Crystals of four elements: shear modulus, minimum direct gap and bulk modulus

PBE calculations in VASP give the shear modulus, minimum direct gap and bulk modulus of the 7 crystals of four elements listed here.

| crystal | structure | shear modulus (GPa) | minimum direct gap (eV) | bulk modulus (GPa) |
|---|---|---|---|---|
| CsRbMg2Cl6 | P-6m2 | 4.0 | 4.995 | 14.02 |
| CaMgTeSe | R3m | 26.9 | 1.845 | 46.53 |
| Li8SiGeO8 | Amm2 | 52.6 | 4.473 | 87.21 |
| ScAl2InN4 | I-4 | 71.5 | 2.669 | 158.97 |
| BaSrZr2O6 | Pmm2 | 80.0 | 3.510 | 141.60 |
| Ba2Sn3PbO9 | P4/mmm | 84.5 | 1.254 | 137.72 |
| LaSc2AlN4 | P2/m | 88.0 | 0.373 | 159.22 |

The shear modulus mostly falls as the minimum direct gap rises: a larger minimum direct gap tends to mean a lower shear modulus. BaSrZr2O6 and CaMgTeSe run against this: BaSrZr2O6 has the larger minimum direct gap (3.510 eV against 1.845 eV), yet its shear modulus is higher (80.0 GPa against 26.9 GPa). CsRbMg2Cl6 has the largest minimum direct gap, 4.995 eV, and LaSc2AlN4 the smallest, 0.373 eV.